We calculated the lattice parameter b, density and lattice parameter a of 11 crystals of space group P2/m that contain carbon. The calculations used PBE and were run in GPAW 26.7.0.

<table>
<tr><th>crystal</th><th>b (Å)</th><th>density (g/cm³)</th><th>a (Å)</th></tr>
<tr><td>AlAgB4C4</td><td>2.77</td><td>3.88</td><td>4.716</td></tr>
<tr><td>Li3HgB4C4</td><td>2.76</td><td>4.52</td><td>4.753</td></tr>
<tr><td>Li3CuB4C4</td><td>2.76</td><td>3.02</td><td>4.769</td></tr>
<tr><td>Li3AuB4C4</td><td>2.79</td><td>4.93</td><td>4.790</td></tr>
<tr><td>Li3AgB4C4</td><td>2.77</td><td>3.62</td><td>4.801</td></tr>
<tr><td>Ti2NbMoC4</td><td>3.09</td><td>6.60</td><td>5.349</td></tr>
<tr><td>HfTi2MoC4</td><td>3.12</td><td>8.04</td><td>5.403</td></tr>
<tr><td>ZrTi2MoC4</td><td>3.13</td><td>6.32</td><td>5.414</td></tr>
<tr><td>TiTaNb2C4</td><td>3.14</td><td>8.74</td><td>5.440</td></tr>
<tr><td>HfTaC2</td><td>3.22</td><td>13.44</td><td>5.588</td></tr>
<tr><td>Si3C</td><td>3.41</td><td>2.63</td><td>5.855</td></tr>
</table>

As a tendency, the lattice parameter b is larger in crystals whose lattice parameter a is larger. Compare Li3CuB4C4 with AlAgB4C4. The lattice parameter a is 4.769 Å for Li3CuB4C4 and 4.716 Å for AlAgB4C4. The lattice parameter b is 2.76 Å for Li3CuB4C4 and 2.77 Å for AlAgB4C4, so it is smaller for the crystal with the larger lattice parameter a. The mean lattice parameter b is 2.77 Å for the 5 crystals that contain boron, and 3.19 Å for the others.